For this table we calculated the minimum direct gaps of 7 crystals of space group Fmmm, using PBE as implemented in Quantum ESPRESSO. Mean atomic masses are taken from the formulas and are not part of the calculated output.

```
crystal      mean atomic mass (u)  minimum direct gap (eV)
CsInTeSe                      114                      1.5
CsGaTeSe                      102                      1.7
CsScTeSe                       96                      1.8
CsAlTeSe                       92                      2.2
Cs3Rb3Br2O2                    85                      0.3
Cd3Br2Cl2F2                    67                      2.1
YScIn2N4                       52                      1.3
```

Of all entries, Cs3Rb3Br2O2 has the smallest minimum direct gap and CsAlTeSe the largest, at 0.3 eV and 2.2 eV respectively. In this table, mean atomic mass and minimum direct gap do not appear to be related in any clear way. Along CsAlTeSe 2.2 eV, CsGaTeSe 1.7 eV, CsInTeSe 1.5 eV, where one element descends its group, the minimum direct gap drops steadily from one member to the next.